## Poisson's ratio, effective electron mass and Young's modulus for a set of crystals that contain aluminium

Here are the Poisson's ratio, effective electron mass and Young's modulus I calculated for 10 crystals that contain aluminium, using PBEsol+D3 as implemented in SIESTA.

| crystal | structure | Poisson's ratio | electron mass (mₑ) | Young's modulus (GPa) |
|---|---|---|---|---|
| AlN | NiAs type | 0.19 | 0.441 | 462 |
| AlN | wurtzite | 0.25 | 0.364 | 297 |
| Al2SeS | P6_3mc | 0.26 | 0.487 | 56 |
| Al2TeSe | R3m | 0.26 | 0.379 | 46 |
| Al3SbAsP | P3m1 | 0.28 | 0.329 | 93 |
| AlGaTl2Se4 | I-42m | 0.28 | 0.300 | 51 |
| Al2SbAs | P3m1 | 0.28 | 0.104 | 84 |
| AlTlAsP | R3m | 0.30 | 0.032 | 80 |
| AlGaIn2O6 | P-6m2 | 0.31 | 0.225 | 209 |
| Al2AgAuS4 | I-4 | 0.42 | 0.190 | 40 |

The effective electron mass ranges from 0.032 mₑ for AlTlAsP up to 0.487 mₑ for Al2SeS. The effective electron mass tends to move opposite to the Poisson's ratio, in the sense that crystals whose Poisson's ratio is higher mostly have a smaller effective electron mass. An example that does not follow the pattern is AlGaIn2O6, whose Poisson's ratio of 0.31 exceeds the 0.28 of Al2SbAs, while the effective electron mass of AlGaIn2O6 (0.225 mₑ) is larger than that of Al2SbAs (0.104 mₑ). Al2AgAuS4 and AlTlAsP go against it too, since Al2AgAuS4 has the higher Poisson's ratio (0.42 against 0.30) and yet its effective electron mass is larger than that of AlTlAsP (0.190 mₑ against 0.032 mₑ). Among the crystals that contain arsenic, of which there are 3, the mean effective electron mass comes to 0.155 mₑ. The other crystals have a mean of 0.341 mₑ.